Calculations with PET-OMat-S, performed in UPET 0.3.1, provide the Poisson's ratio, bulk modulus, density and formation energy of 13 crystals that contain antimony, which are shown in the table.

| crystal | structure | Poisson's ratio | bulk modulus (GPa) | density (g/cm³) | formation energy (eV/atom) |
|---|---|---|---|---|---|
| GaInB6Sb8 | Amm2 | 0.243 | 75.09 | 5.923 | 0.3941 |
| InCu2Sb | P-6m2 | 0.334 | 81.30 | 7.895 | -0.0048 |
| Ag12Sn3Sb | Pmm2 | 0.396 | 73.88 | 9.407 | -0.0151 |
| AlSb | Pa-3 | 0.277 | 45.49 | 4.496 | -0.0359 |
| In3Au12Sb | Fmm2 | 0.442 | 107.55 | 15.336 | -0.1003 |
| Zn2Ge2SbP3 | C2 | 0.235 | 62.79 | 4.525 | -0.1330 |
| Ga2In4Sb3As3 | P-4m2 | 0.280 | 44.37 | 5.322 | -0.1609 |
| AlIn6Sb3As4 | R3m | 0.283 | 43.25 | 5.173 | -0.1702 |
| Fe3NiSbAs7 | Pm | 0.245 | 121.39 | 7.464 | -0.1952 |
| AlGa5Sb3P3 | R3 | 0.275 | 55.75 | 4.541 | -0.2023 |
| In2Ni3Pd3Sb2 | Pmm2 | 0.389 | 115.21 | 9.046 | -0.2217 |
| Fe4Sb3AsS4 | P1 | 0.252 | 145.92 | 6.801 | -0.3716 |
| Na3SbSe4 | I-43m | 0.424 | 17.49 | 3.894 | -0.7314 |

A higher density usually goes together with a higher bulk modulus in this table. Not every pair follows this rule. With 9.407 g/cm³ against 6.801 g/cm³, Ag12Sn3Sb has a higher density than Fe4Sb3AsS4, but its bulk modulus is lower: 73.88 GPa compared with 145.92 GPa. Another case that runs against the tendency involves Ga2In4Sb3As3 and Zn2Ge2SbP3. The density is higher for Ga2In4Sb3As3, at 5.322 g/cm³, than for Zn2Ge2SbP3, at 4.525 g/cm³, whereas the bulk modulus is lower for Ga2In4Sb3As3 (44.37 GPa) than for Zn2Ge2SbP3 (62.79 GPa). In this set, Fe4Sb3AsS4 stands at the top in bulk modulus, with 145.92 GPa, and Na3SbSe4 at the bottom, with 17.49 GPa. Of the crystals listed, 3 contain aluminium. Their mean bulk modulus is 48.16 GPa, while the mean for all others is 84.50 GPa.